### Point defects in crystals that contain gallium: maximum atomic spin moment and gap between filled and empty levels

What follows is a table of 10 point defects in crystals that contain gallium. The maximum atomic spin moment and gap between filled and empty levels given for each were calculated in VASP with mBJ. All crystal structures were first relaxed with a different method, namely PBE, and then used in these calculations.

\begin{tabular}{lrrrr}
\hline
crystal & crystal structure & defect & max. spin moment of an atom (μB) & gap between filled and empty levels (eV) \\
\hline
Al4GaAsP4 & Cm & Al vacancy (site 4 of 4), cell of 29 atoms & 0.3 & 0.32 \\
GaAlN2 & P3m1 & Ga interstitial, cell of 37 atoms & 0.2 & 0.00 \\
AlGaO3 & R32 & Zn-doped, cell of 40 atoms & 0.1 & 0.00 \\
AlGaSbAs & Pmm2 & 25\% Ti, −3\% biaxial strain in the (001) plane & 0.8 & 0.13 \\
MnGa2S4 & I-4 & 25\% Zn & 4.1 & 0.00 \\
Sc2GaInN4 & Cmmm & Ga vacancy, cell of 31 atoms & 0.3 & 0.00 \\
NaGaSi2O6 & C2/c & 25\% Sb & 0.3 & 1.44 \\
Al2GaN3 & Cm & Ga vacancy (site 2 of 2), cell of 35 atoms & 0.5 & 0.69 \\
Ga5InAs5P & Cm & P-on-Ga antisite (site 2 of 5), cell of 36 atoms & 0.0 & 0.17 \\
AlGa5N6 & P31m & 5.56\% C & 0.3 & 0.00 \\
\hline
\end{tabular}

One looks in vain here for a clear link between the gap between filled and empty levels and the maximum atomic spin moment.